Calculated volume per atom and density for crystals of space group F-43m

Calculated with PBE in VASP: volume per atom and density of 7 crystals of space group F-43m. The mean atomic mass is not a calculated result. It follows from the formula. Densities calculated with PBE are usually slightly too low, because the volumes are slightly too large. Calculations of this kind do not show whether all these crystals can be made. Some exist only on paper.

| crystal | volume per atom (Å³) | mean atomic mass (u) | density (g/cm³) |
|---|---|---|---|
| TaGePbBiO6 | 15.6 | 76.6 | 8.1 |
| K2MgSnO4 | 21.9 | 35.7 | 2.7 |
| LiLaHfTiO6 | 12.7 | 46.8 | 6.1 |
| HfNi5 | 12.4 | 78.7 | 10.5 |
| ZnCr4CdS8 | 18.8 | 45.9 | 4.0 |
| V4AlS8 | 17.6 | 37.5 | 3.5 |
| InAgIr4O8 | 13.1 | 80.0 | 10.1 |

- The volume per atom ranges from 12.4 Å³ for HfNi5 to 21.9 Å³ for K2MgSnO4.
- Mostly, the volume per atom is smaller in crystals whose density is higher.
- Against the trend, TaGePbBiO6 has a higher density than LiLaHfTiO6, 8.1 g/cm³ against 6.1 g/cm³, and a volume per atom that is larger, 15.6 Å³ against 12.7 Å³.
- The larger volume per atom of TaGePbBiO6 would lower its density, but its atoms are heavier: 76.6 u on average, versus 46.8 u for LiLaHfTiO6. Since density is mean atomic mass over volume per atom, this is what makes TaGePbBiO6 the denser crystal.